# Crystals of three elements: computed minimum direct gap and formation energy

The table below lists the minimum direct gap and formation energy of 9 crystals of three elements, calculated with optB88-vdW in SIESTA 5.4.2.

```
crystal,minimum direct gap (eV),formation energy (eV/atom)
CdHgS2 (P3m1),0.264,-0.575
LaSiO (R-3m),0.801,-2.312
Zn2GeO4 (Cmmm),0.897,-1.618
SnCO4 (C2),1.607,-1.259
AlGa2N3 (P6_3mc),2.340,-1.085
LiGaO2 (P4_12_12),3.113,-2.204
TiSi2O6 (C222),4.249,-2.937
LaYO3 (P3m1),4.403,-3.840
YAlO3 (Pnma),5.654,-3.730
```

Where a crystal has a higher formation energy than another, its minimum direct gap is in most cases smaller. A counterexample is given by AlGa2N3 and LaSiO. Although AlGa2N3 has the higher formation energy (−1.085 eV/atom against −2.312 eV/atom), a larger minimum direct gap is obtained for it (2.340 eV against 0.801 eV).